### Table of band gaps: crystals of four elements

This table holds the band gaps of 11 crystals of four elements, calculated with DSH in the unnamed code. Structure relaxation was done earlier, with r2SCAN. Mean atomic mass is taken from the formula and is not an output of the runs.

| crystal | structure | band gap (eV) | mean atomic mass (u) |
|---|---|---|---|
| Ba2LaTaO6 | C2/m | 6.3 | 69.05 |
| Ca2LaTaO6 | C2/m | 6.2 | 49.60 |
| Ca2ScTaO6 | Fm-3m | 6.1 | 40.21 |
| MgZn3C4N8 | R-3m | 4.5 | 23.78 |
| Ga4Te2SeS3 | Cm | 3.4 | 70.92 |
| Ga2TeSeS | Cc | 3.2 | 75.62 |
| Ga4Te2Se3S | Cm | 3.0 | 80.31 |
| BaCaW2S8 | I-4 | 2.5 | 66.80 |
| Mg2SiGeP4 | I-4 | 2.3 | 34.15 |
| Zn2SiGeP4 | I-4 | 1.9 | 44.42 |
| MgSn3C4N8 | R-3m | 1.6 | 33.78 |

Of all entries, Ba2LaTaO6 comes out with the largest band gap (6.3 eV). The smallest band gap is that of MgSn3C4N8, at 1.6 eV. Set side by side, the band gaps and mean atomic masses of these crystals show no clear pattern. Mean band gap: 6.2 eV for the 3 crystals that contain oxygen, 2.8 eV for the others.